For 10 crystals that contain yttrium, the table gives minimum optical phonon frequency and volume per atom as calculated with SevenNet-0+D3(BJ) in SevenNet 0.13.0.

| crystal | structure | min. optical phonon at Γ (cm⁻¹) | volume per atom (Å³) |
|---|---|---|---|
| YNbO4 | P-4m2 | -106.97 | 11.4 |
| YSc4GaN6 | Cm | 87.14 | 11.6 |
| YSc2AlN4 | I-4m2 | -189.99 | 11.6 |
| YSc6N7 | Immm | 122.35 | 11.7 |
| YScGaN3 | P3m1 | 89.25 | 11.7 |
| YAlInN3 | I4mm | -263.28 | 12.1 |
| YScInN3 | P3m1 | 108.87 | 12.7 |
| Y2GaInO6 | P-6m2 | 64.83 | 13.5 |
| LuYO3 | R-3c | -202.12 | 13.8 |
| Na2CeYSe4 | C2/m | 61.97 | 25.6 |

YSc6N7 has the highest minimum optical phonon frequency, 122.35 cm⁻¹, and YAlInN3 the lowest, -263.28 cm⁻¹. Sorting by minimum optical phonon frequency leaves the volume per atom without any clear pattern. Averaged over the 3 crystals that contain gallium, the minimum optical phonon frequency is 80.41 cm⁻¹, against -67.02 cm⁻¹ for the others. A phonon frequency given here as negative is imaginary. The structure in question is therefore not stable in this form.